In this exercise we examine 7 crystals of space group Cmcm that contain oxygen. The table reports their mean nearest-neighbour distance, degree of spin polarisation near the Fermi level, band gap and net spin moment per atom, each calculated with PBEsol as implemented in VASP.

| crystal | mean nearest-neighbour distance (Å) | degree of spin polarisation (%) | band gap (eV) | net moment per atom (μB) |
|---|---|---|---|---|
| CaIrO3 | 2.0677 | 6.8 | 0.0 | 0.092 |
| BaMoO3 | 2.1470 | 12.6 | 0.0 | 0.254 |
| CaCoSeO | 2.1371 | 19.6 | 0.0 | 0.409 |
| CaRhO3 | 2.0496 | 34.0 | 0.0 | 0.191 |
| SrCoSeO | 2.2062 | 38.5 | 0.0 | 0.651 |
| BaCoSeO | 2.2669 | 57.4 | 0.0 | 0.722 |
| TiFeO3 | 1.9912 | 99.6 | 0.0 | 0.800 |

In this table, the mean nearest-neighbour distance and the net spin moment per atom show no clear relation to each other. The mean nearest-neighbour distance ranges from 1.9912 Å for TiFeO3 to 2.2669 Å for BaCoSeO. The series CaCoSeO 2.1371 Å, SrCoSeO 2.2062 Å, BaCoSeO 2.2669 Å differs only in one element, taken from successive rows of the same group. Along it, the mean nearest-neighbour distance increases throughout.